### Table of effective hole mass and band gap for crystals of space group R-3m

This table collects calculated effective hole mass and band gap for 6 crystals of space group R-3m, obtained with PBE in SIESTA 5.4.2. The mean atomic mass column is derived from the formula, not from the calculations.

| crystal | mean atomic mass (u) | hole mass (mₑ) | band gap (eV) |
|---|---|---|---|
| NaCoO2 | 28.5 | 4.5 | 0.75 |
| CaCN2 | 20.0 | 0.8 | 3.66 |
| Sc3InN4 | 38.2 | 0.4 | 0.67 |
| Li4AsF | 20.3 | 0.4 | 1.28 |
| YTlS2 | 89.4 | 0.4 | 1.54 |
| InTlS2 | 95.8 | 0.3 | 0.56 |

The largest band gap in the table belongs to CaCN2, at 3.66 eV, and the smallest to InTlS2, at 0.56 eV. As a tendency, the mean atomic mass and the band gap move in opposite directions. An exception appears when YTlS2 is compared with NaCoO2. With a mean atomic mass of 89.4 u against 28.5 u, YTlS2 has the higher mean atomic mass, while its band gap (1.54 eV) is larger than that of NaCoO2 (0.75 eV). Although CaCN2 and Li4AsF are close in mean atomic mass (20.0 u against 20.3 u), their band gaps are 3.66 eV and 1.28 eV.

Calculations with PBE usually underestimate band gaps relative to measured values.